# Computed c-axis product of resistivity and mean free path, volume per atom and basal-plane Drude plasma energy for crystals that contain germanium

Below are PBEsol values of c-axis product of resistivity and mean free path, volume per atom and basal-plane Drude plasma energy for 9 crystals that contain germanium, all calculated with the unnamed plane-wave code.

| crystal | structure | c-axis product of resistivity and mean free path (×10⁻¹⁶ Ω m²) | volume per atom (Å³) | basal-plane Drude plasma energy (eV) |
|---|---|---|---|---|
| SrAg2Ge2 | I4/mmm | 10.730 | 20.8 | 4.918 |
| CaAg2Ge2 | I4/mmm | 11.431 | 19.8 | 4.998 |
| GeS | WC type | 12.858 | 18.9 | 4.876 |
| WMoSiGe | P3m1 | 13.659 | 15.1 | 3.253 |
| TiTaGe2 | R-3m | 14.870 | 17.1 | 4.335 |
| WMoGe4 | P4/mmm | 21.183 | 14.9 | 2.545 |
| TiMoGe2 | P4mm | 32.431 | 15.2 | 5.856 |
| W2Si3Ge | P4mm | 37.074 | 13.7 | 2.608 |
| MoSiGe | P4/nmm | 42.490 | 14.1 | 2.143 |

W2Si3Ge sits at the bottom of the volume per atom range with 13.7 Å³, and SrAg2Ge2 at the top with 20.8 Å³. Across the table, a larger c-axis product of resistivity and mean free path generally occurs with a smaller volume per atom. The trend does not hold for TiTaGe2 and WMoSiGe, among others: TiTaGe2 has the larger c-axis product of resistivity and mean free path of the two (14.870 ×10⁻¹⁶ Ω m² against 13.659 ×10⁻¹⁶ Ω m²) but a larger volume per atom (17.1 Å³ against 15.1 Å³). A mean volume per atom of 14.3 Å³ holds for the 3 crystals that contain silicon, compared with 17.8 Å³ for the remaining ones.